Using PBEsol in VASP, we computed the mean nearest-neighbour distance and density of 10 crystals that contain molybdenum. The table summarizes what came out. Unlike the other columns, the mean atomic mass needs no calculation, since the formula alone determines it.

| crystal | mean nearest-neighbour distance (Å) | density (g/cm³) | mean atomic mass (u) |
|---|---|---|---|
| NbRe2Mo (C2/m) | 2.7096 | 15.1 | 140.32 |
| ScHfVW2Mo (Cm) | 2.7733 | 11.8 | 123.00 |
| Co3W2Mo3 (C2) | 2.5056 | 12.8 | 104.04 |
| W2MoGe6 (C222) | 2.6438 | 11.1 | 99.93 |
| HfNbMo2C2 (P3m1) | 2.1464 | 10.1 | 81.22 |
| Co4Ni5Mo3 (P4/mmm) | 2.4963 | 10.0 | 68.09 |
| Gd2Mo2O7 (Fd-3m) | 2.0761 | 7.5 | 56.22 |
| YInMoGeS8 (I-4m2) | 2.2917 | 3.6 | 52.40 |
| HfTiMo2O8 (P2/m) | 1.9955 | 6.7 | 45.52 |
| Cr2MoO9 (P-3m1) | 1.8019 | 3.9 | 28.66 |

The largest mean nearest-neighbour distance in the table belongs to ScHfVW2Mo, and the smallest mean nearest-neighbour distance belongs to Cr2MoO9. In most rows, a larger mean nearest-neighbour distance is paired with a higher mean atomic mass. Treat this as a tendency, not a rule. ScHfVW2Mo and NbRe2Mo go against this tendency. The mean nearest-neighbour distance of ScHfVW2Mo (2.7733 Å) is larger than that of NbRe2Mo (2.7096 Å), yet its mean atomic mass (123.00 u) is lower than the mean atomic mass of NbRe2Mo (140.32 u). Whether all of these crystals can be made is not something these calculations show, and a few exist only on paper.